### Computed effective hole mass, elastic constant C12 and minimum direct gap of crystals that contain tantalum

The table lists effective hole mass, elastic constant C12 and minimum direct gap for 8 crystals that contain tantalum. All values were calculated with PBEsol in the unnamed plane-wave code.

```json
[
  {"crystal": "Li4TaNb2BiO12 (R3)", "hole mass (mₑ)": 2.461, "C12 (GPa)": 56, "minimum direct gap (eV)": 2.11},
  {"crystal": "YTaSi2O8 (I-4m2)", "hole mass (mₑ)": 2.416, "C12 (GPa)": 60, "minimum direct gap (eV)": 3.66},
  {"crystal": "ScZrTaO6 (P4_2nm)", "hole mass (mₑ)": 2.048, "C12 (GPa)": 183, "minimum direct gap (eV)": 3.43},
  {"crystal": "Li2TaNbO6 (R-3)", "hole mass (mₑ)": 1.698, "C12 (GPa)": 51, "minimum direct gap (eV)": 2.99},
  {"crystal": "TaAgS3 (R3c)", "hole mass (mₑ)": 1.017, "C12 (GPa)": 86, "minimum direct gap (eV)": 0.88},
  {"crystal": "LiTaO2 (P6_3/mmc)", "hole mass (mₑ)": 0.652, "C12 (GPa)": 119, "minimum direct gap (eV)": 1.92},
  {"crystal": "TaCu3Se4 (P-43m)", "hole mass (mₑ)": 0.583, "C12 (GPa)": 17, "minimum direct gap (eV)": 1.95},
  {"crystal": "LiTa2AgSe6 (R3)", "hole mass (mₑ)": 0.497, "C12 (GPa)": 46, "minimum direct gap (eV)": 0.70}
]
```

The effective hole mass and the minimum direct gap tend to rise together in this table. One exception is Li4TaNb2BiO12. Its effective hole mass of 2.461 mₑ exceeds the 2.048 mₑ of ScZrTaO6. Its minimum direct gap, 2.11 eV, is nevertheless smaller than the 3.43 eV of ScZrTaO6. The crystals Li4TaNb2BiO12 and YTaSi2O8 have nearly the same effective hole mass, 2.461 mₑ and 2.416 mₑ. Their minimum direct gap differs clearly, with 2.11 eV for Li4TaNb2BiO12 and 3.66 eV for YTaSi2O8.